Minimum optical phonon frequency, elastic constant C44, Debye temperature and shear modulus of crystals that contain nickel

For 15 crystals that contain nickel, the minimum optical phonon frequency, elastic constant C44, Debye temperature and shear modulus were computed at the PBE level with SIESTA. The table gives the results.

```
crystal                min. optical phonon at Γ (cm⁻¹)  C44 (GPa)  elastic Debye temperature (K)  shear modulus (GPa)
NiCu2AuSn4 (P3m1)                                61.04         55                            242                 34.6
NiS (NiAs type)                                  88.42         13                            288                 23.0
VNiF (R3m)                                      105.32         28                            304                 26.1
NiAg3 (Cu3Au type)                              106.57         51                            226                 28.6
Ni3Pt (Cu3Au type)                              136.76        123                            377                 86.0
NiRu (P4/mmm)                                   179.08        173                            478                118.3
ZrNiSn (half-Heusler)                           191.73         68                            382                 73.7
HfNiGe (half-Heusler)                           199.08        101                            393                 94.5
Ni3Si (Cu3Au type)                              208.11        140                            568                112.1
Li2NiH4 (I4/mmm)                                220.11          5                            421                 14.4
TaNiSi (half-Heusler)                           229.81         77                            371                 73.8
HfNiSi (half-Heusler)                           237.54         93                            416                 91.8
NbNiSi (half-Heusler)                           256.47         80                            451                 73.3
VNiSi (half-Heusler)                            260.52         83                            505                 73.1
NiSi2 (fluorite)                                303.36         67                            445                 47.7
```

NiSi2 reaches the highest minimum optical phonon frequency in the table (303.36 cm⁻¹), while NiCu2AuSn4 has the lowest (61.04 cm⁻¹). The table shows a tendency for the minimum optical phonon frequency to rise along with the Debye temperature. An exception appears between NiRu (Debye temperature 478 K, minimum optical phonon frequency 179.08 cm⁻¹) and TaNiSi (Debye temperature 371 K, minimum optical phonon frequency 229.81 cm⁻¹). The Debye temperature is higher for NiRu, but its minimum optical phonon frequency is lower. Averaged over the 6 crystals that contain silicon, the minimum optical phonon frequency is 249.30 cm⁻¹. The remaining crystals average 143.12 cm⁻¹. The minimum optical phonon frequency decreases throughout the series VNiSi 260.52 cm⁻¹, NbNiSi 256.47 cm⁻¹, TaNiSi 229.81 cm⁻¹, in which only one element changes down a group.